## Table of density of states near the Fermi level, work function and surface energy for films with (10-10) faces that contain palladium

The table below lists the density of states near the Fermi level, work function and surface energy of 12 films with (10-10) faces that contain palladium, as calculated with PBEsol in Quantum ESPRESSO 7.5.

| crystal | crystal structure | film | DOS within 0.2 eV of the Fermi level (states/eV per atom) | work function (eV) | surface energy (J/m²) |
|---|---|---|---|---|---|
| Pd(10-10) | hcp | 18.8 Å | 2.22 | 5.31 | 1.720 |
| PdSe(10-10) | NiAs type | 6.6 Å | 0.49 | 5.25 | 0.547 |
| CoPd(10-10) | NiAs type | 4.6 Å | 1.39 | 5.12 | 1.831 |
| PdPtSi(10-10) | P-62m | 5.6 Å | 0.42 | 4.98 | 1.910 |
| MnPdTe2(10-10) | P-3m1 | 14.3 Å | 0.51 | 4.84 | 0.550 |
| Pd2Si(10-10) | P-62m | 11.2 Å | 0.27 | 4.84 | 1.717 |
| Pd2Ge(10-10) | P-62m | 11.6 Å | 0.29 | 4.80 | 1.579 |
| PdTe2(10-10) | CdI2 type | 17.5 Å | 0.45 | 4.78 | 0.598 |
| MnPdGe(10-10) | P-62m | 10.1 Å | 0.45 | 4.56 | 1.597 |
| TiPdGe(10-10) | P-62m | 15.1 Å | 0.75 | 4.53 | 2.045 |
| AgAuPd2Sn2(10-10) | P-3m1 | 4.0 Å | 0.48 | 4.44 | 0.969 |
| LaInPd2(10-10) | P6_3/mmc | 4.0 Å | 0.73 | 3.28 | 1.418 |

Of the crystals in the table, Pd(10-10) had the largest work function, at 5.31 eV, and LaInPd2(10-10) the smallest, at 3.28 eV. Within this table, the work function showed no consistent dependence on the density of states near the Fermi level.